The ionisation energy and minimum direct gap given here for 8 films that contain silicon were obtained by calculation, with optB86b-vdW as the method and VASP 6.6.1 as the code. Before these calculations, the crystal structures had been relaxed with a different method, PBE.

| crystal | crystal structure | film | ionisation energy (eV) | minimum direct gap (eV) |
|---|---|---|---|---|
| Si2GeC(11-20) | P3m1 | 7.1 Å | 4.875 | 0.40 |
| Si4F(111) | – | 13 Å, H-capped, F at the surface | 6.797 | 1.48 |
| Si4Br(111) | – | 13 Å, H-capped, Br at the surface | 5.495 | 1.51 |
| Si4H(111) | – | 13 Å, H-capped, H at the surface | 4.936 | 1.69 |
| SiGe3(11-20) | P3m1 | 12.0 Å, H-capped | 4.561 | 0.94 |
| Si2Ge(100) | C2/m | 11.8 Å, H-capped | 4.715 | 1.00 |
| TiSiO4(100) | Pmn2_1 | 8.5 Å | 6.444 | 2.13 |
| SiO2(100) | P4_12_12 | 7.6 Å | 8.207 | 5.45 |

- Of the crystals in the table, SiO2(100) has the largest minimum direct gap, at 5.45 eV, and Si2GeC(11-20) the smallest minimum direct gap, at 0.40 eV.
- Across the table, crystals with a higher ionisation energy mostly have a larger minimum direct gap as well, although the link is not strict.
- The comparison between Si4F(111) and Si4H(111) departs from this pattern, since Si4F(111) has the higher ionisation energy, 6.797 eV against 4.936 eV, while its minimum direct gap is smaller, 1.48 eV against 1.69 eV.
- A mean minimum direct gap of 0.78 eV is found for the 3 crystals that contain germanium, and one of 2.45 eV for the remaining crystals.